# Aluminium-doped crystals: maximum gap near the Fermi level and substitution energy

For 9 aluminium-doped crystals, maximum gap near the Fermi level and substitution energy were calculated with PBEsol in Quantum ESPRESSO and are tabulated below.

| crystal | crystal structure | defect | max. gap near the Fermi level (eV) | substitution energy (eV) |
|---|---|---|---|---|
| Si3GeO8 | Cmmm | Al-doped, cell of 24 atoms | 3.9 | 1.095 |
| Si3Ge3N8 | C2 | Al-doped, cell of 28 atoms | 3.0 | -1.195 |
| ZnGa2O4 | spinel | Al-doped, cell of 28 atoms | 2.3 | -1.432 |
| Si2CO2 | – | Al-doped, sheet, cell of 20 atoms | 1.7 | 1.232 |
| Zn3SeS2 | Imm2 | Al-doped, cell of 30 atoms | 1.7 | 1.127 |
| Zn2GaCuS4 | I-42m | Al-doped, cell of 32 atoms | 1.4 | -0.889 |
| ZnSiN2 | R3m | Al-doped, cell of 28 atoms | 1.1 | -0.602 |
| Zn2TeS | R3m | Al-doped, cell of 28 atoms | 0.2 | 0.710 |
| Si5Ge | P2/m | Al-doped, cell of 24 atoms | 0.2 | 0.846 |

The maximum gap near the Fermi level appears unrelated to the substitution energy within this set. The mean maximum gap near the Fermi level is 2.6 eV for the 3 crystals that contain oxygen and 1.3 eV for all others. All defects are neutral. Their energies are for atom exchange with the pure elements.